**Results for crystals of space group R3m that contain tin: density and formation energy**

The following values of density and formation energy were obtained from PBEsol calculations in VASP for 8 crystals of space group R3m that contain tin. The mean atomic mass is given by the formula of each crystal and does not come from the calculations.

\begin{tabular}{lrrr}
\hline
crystal & mean atomic mass (u) & density (g/cm³) & formation energy (eV/atom) \\
\hline
MgAu2Sn2Pb & 143.81 & 9.8 & -0.27 \\
Si6GeSn & 44.98 & 3.4 & 0.07 \\
Ge3Sn & 84.15 & 5.4 & 0.05 \\
SnPb3Se4 & 132.02 & 7.8 & -0.51 \\
Ag3Pd3Sn2 & 110.04 & 10.9 & -0.31 \\
GeSn & 95.67 & 5.5 & 0.09 \\
GdYPt2Sn2 & 145.62 & 10.2 & -1.03 \\
GeSnTeSe & 99.48 & 6.3 & -0.26 \\
\hline
\end{tabular}

The density ranges from 3.4 g/cm³ for Si6GeSn to 10.9 g/cm³ for Ag3Pd3Sn2. Crystals with a higher density tend to have a higher mean atomic mass as well. One exception concerns Ag3Pd3Sn2 and MgAu2Sn2Pb. The density is higher for Ag3Pd3Sn2 (10.9 g/cm³) than for MgAu2Sn2Pb (9.8 g/cm³), while the mean atomic mass of Ag3Pd3Sn2, at 110.04 u, is lower than that of MgAu2Sn2Pb, at 143.81 u. Density is the mean atomic mass divided by the volume per atom. The volume per atom is 24.245 Å³ for MgAu2Sn2Pb and 16.735 Å³ for Ag3Pd3Sn2, so the atoms of MgAu2Sn2Pb, though heavier, are spread over enough room to give it the lower density. The 4 crystals that contain germanium have a mean density of 5.2 g/cm³, while the others have a mean of 9.7 g/cm³.